Computed formation energy and elastic constant C12 of crystals that contain silicon

Given below: formation energy and elastic constant C12 of 10 crystals that contain silicon. All values were calculated with PET-OMat-S, using UPET.

| crystal | formation energy (eV/atom) | C12 (GPa) |
|---|---|---|
| Al2Ni7Si2 (P-6m2) | −0.471 | 176.53 |
| LaOs3Si2 (P6/mmm) | −0.406 | 167.15 |
| NbSi2SnC2 (P3m1) | 0.373 | 125.43 |
| Ni2RuSi6 (I4/mmm) | −0.359 | 110.00 |
| Lu2Pd2Si (P4/mbm) | −0.789 | 88.02 |
| Lu3Mn3Ga2Si (P-6) | −0.385 | 44.86 |
| Si4Ge5Pb2C (P3m1) | 0.388 | 32.80 |
| Si3Ge5Pb3C (P3m1) | 0.435 | 29.25 |
| KNaSi7 (P3m1) | 0.234 | 16.07 |
| AlFe3Si (Pm-3m) | 0.466 | −15.85 |

- In most cases, the crystal with the higher elastic constant C12 has the lower formation energy.
- This does not hold for NbSi2SnC2 and Lu3Mn3Ga2Si. The elastic constant C12 of NbSi2SnC2, 125.43 GPa, exceeds the 44.86 GPa of Lu3Mn3Ga2Si, but the formation energy of NbSi2SnC2 is higher: 0.373 eV/atom against −0.385 eV/atom.
- Of all entries, Al2Ni7Si2 has the highest elastic constant C12 and AlFe3Si the lowest: 176.53 GPa and −15.85 GPa.